I have now computed change in volume per atom and distance to the site's neighbours for 10 point defects in crystals that contain hafnium with PET-OMat-S, running UPET, and the results are collected in the following table.

| crystal | crystal structure | defect | change in volume (%) | mean distance to neighbours (Å) |
|---|---|---|---|---|
| Sr2HfCrO6 | Fm-3m | Sb-doped, cell of 40 atoms | 2.173 | 1.9696 |
| Zr5HfN6 | P-6m2 | 16.7% C | 1.375 | 2.2919 |
| HfSnTe4 | Imma | 6.25% Cl | 0.547 | 2.9009 |
| HfNi3 | P6_3/mmc | Zr-doped, cell of 24 atoms | 0.299 | 2.6632 |
| Hf2Cu | I4/mmm | Zr-doped, cell of 27 atoms | 0.220 | 3.0389 |
| Ba3Zr2HfO9 | P4/mmm | Pb-doped, cell of 30 atoms | -0.194 | 3.0196 |
| HfSi2SnO8 | I-4m2 | 12.5% B | -0.977 | 1.5166 |
| Zr2HfN3 | P-6m2 | 25% W | -1.294 | 2.2044 |
| HfTi2MoN4 | P3m1 | V-doped, cell of 32 atoms | -1.689 | 2.1743 |
| Hf5SiN8 | F-43m | 20% Al | -4.209 | 2.1436 |

Sb-doped Sr2HfCrO6 comes out with the largest change in volume per atom in the table, 2.173 %, while the smallest change in volume per atom, -4.209 %, belongs to Hf5SiN8 with 20% Al. The values of change in volume per atom do not follow the distance to the site's neighbours in any obvious way. For the 4 entries that contain nitrogen, I get a mean change in volume per atom of -1.454 %. The other crystals give a mean of 0.345 %.